Table of crystals that contain oxygen with their band gap and effective electron mass

Here are 7 crystals that contain oxygen with their band gap and effective electron mass. The values come from WC calculations run in SIESTA. The atomic positions and cells were relaxed with PBE first, and the calculations here were run on those structures. Mean atomic mass is just worked out from the formula, so it isn't a computed result like the other columns.

| crystal | band gap (eV) | electron mass (mₑ) | mean atomic mass (u) |
|---|---|---|---|
| LuScIn2O6 (P-3m1) | 1.745 | 0.28 | 55 |
| In2O3 (C2/m) | 0.545 | 0.12 | 56 |
| BaSrTi2O6 (P4mm) | 1.740 | 0.60 | 42 |
| BaTiO3 (C222_1) | 2.116 | 0.80 | 47 |
| AlInCu2O4 (C2/m) | 0.788 | 0.47 | 42 |
| TaBiO4 (I4_1/a) | 3.305 | 1.15 | 76 |
| Ba4Hf5PbO15 (P4/mmm) | 3.251 | 1.02 | 76 |

Of all the crystals listed, TaBiO4 has the largest band gap and In2O3 the smallest band gap: 3.305 eV and 0.545 eV, respectively. Crystals with a larger band gap mostly have a larger effective electron mass as well, though not in every case. One exception is LuScIn2O6 compared with BaSrTi2O6: the band gap of LuScIn2O6 is larger (1.745 eV against 1.740 eV), but its effective electron mass is smaller, at 0.28 mₑ against 0.60 mₑ. Keep in mind that WC tends to give band gaps smaller than the measured values.